### The band gaps of crystals of three elements

For 13 crystals of three elements, the band gaps come from calculations with HSEsol in VASP 6.6.1. The table collects them. Relaxation of the structures was done earlier, with PBE+D3(BJ). Unlike the other columns, the mean atomic mass was not calculated. It is taken from the formula.

```
crystal   structure  mean atomic mass (u)  band gap (eV)
ZrPtSe4        P2/m                 100.4          0.320
WTeS            R3m                 114.5          0.912
BiSbTe3         R3m                 142.7          0.277
W2SeS3       Pmc2_1                  90.5          1.339
Hf4SeS7          Pm                  84.8          1.418
WMoSe4         Pmma                  99.3          1.234
WMoO4         P-6m2                  57.3          1.079
Bi3SbSe6        R3m                 122.3          0.354
Bi2S2O       P4/nmm                  99.6          1.175
VOF3        P-42_1m                  24.8          5.128
Sn3PbO4        Amm2                  78.4          0.621
Bi3SbS6         R3m                  94.1          0.840
Bi3SbTe6        R3m                 151.4          0.384
```

Of all crystals in the table, VOF3 has the largest band gap and BiSbTe3 the smallest. Crystals with a higher mean atomic mass mostly have a smaller band gap. WMoSe4 and Sn3PbO4 break the tendency. With 99.3 u, WMoSe4 has a higher mean atomic mass than Sn3PbO4, which has 78.4 u. Yet the band gap of WMoSe4, 1.234 eV, is larger than that of Sn3PbO4, 0.621 eV. W2SeS3 and WMoO4 form one more exception. The mean atomic mass is higher for W2SeS3 (90.5 u) than for WMoO4 (57.3 u). The band gap, however, is larger for W2SeS3. It is 1.339 eV, compared with 1.079 eV for WMoO4. The series Bi3SbS6 0.840 eV, Bi3SbSe6 0.354 eV, Bi3SbTe6 0.384 eV replaces one element by the next one down its group. The band gap neither rises nor falls all the way.